**Computed band gaps of crystals that contain hafnium**

For 10 crystals that contain hafnium, the band gaps given here come from PBEsol0 calculations run in the unnamed code. Structures used here come from an earlier relaxation with PBEsol. The mean atomic mass is not a calculated result but follows from the formula.

| crystal | mean atomic mass (u) | band gap (eV) |
|---|---|---|
| Hf3TiO8 (Immm) | 59.3 | 5.0 |
| Sr2HfTiO6 (Fm-3m) | 49.8 | 4.8 |
| HfTiO4 (I4_1md) | 48.4 | 4.7 |
| Ba2HfTiO6 (Fm-3m) | 59.7 | 4.7 |
| Zr2Hf2TiO10 (R-3m) | 49.8 | 4.3 |
| HfSnPb2O6 (Pmm2) | 80.8 | 4.1 |
| ZrHf2SnPb4O12 (Amm2) | 79.4 | 3.9 |
| ZrHfPb2O6 (Pmm2) | 78.0 | 3.8 |
| HfTiPb2N4 (Cm) | 87.1 | 3.4 |
| HfTiPb2N4 (Pmc2_1) | 87.1 | 3.3 |

Hf3TiO8 has the largest band gap in the table (5.0 eV), and HfTiPb2N4 (Pmc2_1) has the smallest band gap (3.3 eV). Crystals with a higher mean atomic mass mostly have a smaller band gap, though not without exception.

Compare Hf3TiO8 with HfTiO4: the mean atomic mass is 59.3 u against 48.4 u, while the band gap is 5.0 eV against 4.7 eV, so the band gap of Hf3TiO8 is larger despite its higher mean atomic mass. The comparison of HfSnPb2O6 with ZrHfPb2O6 gives one more exception. Although HfSnPb2O6 has the higher mean atomic mass of the two, 80.8 u against 78.0 u, its band gap of 4.1 eV is larger than the 3.8 eV found for ZrHfPb2O6. The mean band gap is 3.7 eV for the 5 crystals that contain lead and 4.7 eV for all others.